**Table of effective electron mass and density for crystals that contain tungsten**

The effective electron mass and density shown for these 13 crystals that contain tungsten come from PBE+D3(BJ) calculations run in VASP. The mean atomic mass is not a calculated result but follows from the formula.

\begin{tabular}{lrrr}
\hline
crystal & mean atomic mass (u) & electron mass (mₑ) & density (g/cm³) \\
\hline
Cu2WS4 (I-42m) & 63 & 1.21 & 5.11 \\
W2MoSeS5 (Cm) & 78 & 0.66 & 7.31 \\
W3MoO8 (P-6m2) & 65 & 0.65 & 9.29 \\
WMoS4 (R3m) & 68 & 0.61 & 6.54 \\
WMo2S6 (P3m1) & 63 & 0.60 & 6.08 \\
W3MoSe4S4 (P3m1) & 91 & 0.57 & 8.13 \\
W2MoSe2S4 (Cm) & 83 & 0.57 & 7.64 \\
W3MoTe2Se6 (P3m1) & 115 & 0.53 & 9.12 \\
W4Se5S3 (P3m1) & 102 & 0.51 & 8.97 \\
W4Se7S (P3m1) & 110 & 0.50 & 9.35 \\
W2SeS3 (P3m1) & 90 & 0.50 & 8.35 \\
WMo3Te2Se3S3 (Pm) & 88 & 0.49 & 7.35 \\
WMoTe2SeS (Pmn2\_1) & 108 & 0.42 & 8.34 \\
\hline
\end{tabular}

- In most cases, a crystal with a larger effective electron mass has a lower mean atomic mass.
- W3MoTe2Se6 has a larger effective electron mass than WMo3Te2Se3S3 (0.53 mₑ against 0.49 mₑ). Its mean atomic mass, at 115 u, is nevertheless higher than the 88 u of WMo3Te2Se3S3.
- Crystals that contain selenium, 9 in number, average 0.53 mₑ in effective electron mass. The remaining ones average 0.77 mₑ.
- The effective electron mass ranges from 0.42 mₑ for WMoTe2SeS to 1.21 mₑ for Cu2WS4.